**Crystals that contain nickel: calculated density of states near the Fermi level, net spin moment per atom, degree of spin polarisation near the Fermi level and Fermi velocity**

The table lists the density of states near the Fermi level, net spin moment per atom, degree of spin polarisation near the Fermi level and Fermi velocity of 12 crystals that contain nickel, as calculated with vdW-DF-C09 in SIESTA 5.4.2. All calculations use crystal structures that had previously been relaxed with PBEsol.

| crystal | structure | DOS within 0.2 eV of the Fermi level (states/eV per atom) | net moment per atom (μB) | degree of spin polarisation (%) | mean Fermi velocity (×10⁵ m/s) |
|---|---|---|---|---|---|
| Mn2NiPd | P4/mmm | 0.6 | 2.2 | 47 | 4.266 |
| Co2NiAg | R3m | 0.9 | 0.9 | 64 | 3.177 |
| CoNiCu2 | P4mm | 0.7 | 0.5 | 53 | 3.317 |
| FeCoNi2 | F-43m | 1.1 | 1.4 | 65 | 2.222 |
| NiPt | P4/mmm | 1.5 | 0.5 | 47 | 3.127 |
| Co2NiPt | Cmmm | 1.1 | 1.1 | 67 | 3.195 |
| NiAu | C2/m | 1.2 | 0.2 | 58 | 2.230 |
| MnCoNiPd | P4mm | 1.0 | 1.6 | 63 | 2.463 |
| FeNi | C2/m | 0.9 | 1.6 | 54 | 3.014 |
| FeCoNiPt | P2/m | 0.9 | 1.4 | 55 | 3.285 |
| MnGaNi2 | I4/mmm | 0.5 | 1.0 | 4 | 4.254 |
| FeNiB2 | Amm2 | 0.5 | 0.2 | 4 | 2.897 |

There is no clear tendency linking the degree of spin polarisation near the Fermi level to the net spin moment per atom here. Among the crystals listed, 3 contain manganese. Their mean net spin moment per atom is 1.6 μB, compared with 0.9 μB for the rest.